Calculated with LDA in SIESTA 5.4.2: mean nearest-neighbour distance, minimum direct gap and density for 10 crystals that contain selenium.

```
crystal           mean nearest-neighbour distance (Å)  minimum direct gap (eV)  density (g/cm³)
Sr4Te3Se (Pm-3m)                               3.2178                    1.792            5.060
Pb4Se3S (P-6m2)                                2.9280                    1.038            6.728
CaSe (rock salt)                               2.9041                    2.939            4.036
ScSbTeSe2 (P2/m)                               2.7349                    0.897            5.656
BaSe2 (I4/mmm)                                 2.7347                    0.738            5.382
Mg4Te2SeS (P3m1)                               2.5892                    1.678            3.393
Cd2PbSeS2 (P3m1)                               2.5865                    1.365            5.729
ZrHf3Se3S5 (Pm)                                2.5383                    0.279            6.604
W2Mo2Se7S (Pm)                                 2.4937                    1.076            8.226
Zn8Se5S3 (R3m)                                 2.3461                    1.496            5.147
```

Of all entries, CaSe has the largest minimum direct gap, 2.939 eV, and ZrHf3Se3S5 the smallest minimum direct gap, 0.279 eV. Minimum direct gap tends to be smaller where density is higher. W2Mo2Se7S and BaSe2 go against this: W2Mo2Se7S has the higher density (8.226 g/cm³ against 5.382 g/cm³) but the larger minimum direct gap (1.076 eV against 0.738 eV).